Calculated work function and mean nearest-neighbour distance of films with (100) faces

The work function and mean nearest-neighbour distance of 14 films with (100) faces were computed with PBE. VASP was used for all runs, and the table shows the results.

```json
[
  {"crystal": "LaCuSb2(100)", "crystal structure": "P4/nmm", "film": "4.4 Å", "work function (eV)": 4.1, "mean nearest-neighbour distance (Å)": 2.792},
  {"crystal": "OsB2(100)", "crystal structure": "Pmmn", "film": "8.7 Å", "work function (eV)": 5.0, "mean nearest-neighbour distance (Å)": 1.895},
  {"crystal": "PtSi(100)", "crystal structure": "Pnma", "film": "8.5 Å", "work function (eV)": 4.9, "mean nearest-neighbour distance (Å)": 2.400},
  {"crystal": "TaNbP2(100)", "crystal structure": "Imm2", "film": "10.0 Å", "work function (eV)": 4.6, "mean nearest-neighbour distance (Å)": 2.501},
  {"crystal": "Si3GeC2(100)", "crystal structure": "I-4m2", "film": "9.8 Å", "work function (eV)": 4.5, "mean nearest-neighbour distance (Å)": 1.965},
  {"crystal": "CuPt2Ge3(100)", "crystal structure": "–", "film": "12 Å, Cu at the surface", "work function (eV)": 4.2, "mean nearest-neighbour distance (Å)": 2.441},
  {"crystal": "PtIr(100)", "crystal structure": "C2/m", "film": "18.0 Å", "work function (eV)": 5.5, "mean nearest-neighbour distance (Å)": 2.696},
  {"crystal": "HfTiN2(100)", "crystal structure": "P4/nmm", "film": "7.8 Å", "work function (eV)": 3.5, "mean nearest-neighbour distance (Å)": 2.092},
  {"crystal": "PdPt(100)", "crystal structure": "–", "film": "9 Å, Pd at the surface", "work function (eV)": 5.5, "mean nearest-neighbour distance (Å)": 2.762},
  {"crystal": "NiSi(100)", "crystal structure": "Pnma", "film": "10.3 Å", "work function (eV)": 4.8, "mean nearest-neighbour distance (Å)": 2.285},
  {"crystal": "Mg3Zn2Cu3O8(100)", "crystal structure": "–", "film": "8 Å, Cu at the surface", "work function (eV)": 5.2, "mean nearest-neighbour distance (Å)": 2.078},
  {"crystal": "LaPd2Si2(100)", "crystal structure": "I4/mmm", "film": "4.3 Å", "work function (eV)": 3.9, "mean nearest-neighbour distance (Å)": 2.528},
  {"crystal": "Co2NiSi6(100)", "crystal structure": "Immm", "film": "7.6 Å", "work function (eV)": 5.0, "mean nearest-neighbour distance (Å)": 2.319},
  {"crystal": "Ti3Si2C(100)", "crystal structure": "–", "film": "10 Å, C at the surface", "work function (eV)": 2.9, "mean nearest-neighbour distance (Å)": 2.222}
]
```

The work function does not follow the mean nearest-neighbour distance in any clear way here. LaCuSb2(100) and PdPt(100) have nearly the same mean nearest-neighbour distance, 2.792 Å and 2.762 Å. Their work functions differ clearly, with 4.1 eV against 5.5 eV. Of the crystals in the table, 4 contain platinum. They average 5.0 eV in work function. The remaining crystals average 4.3 eV.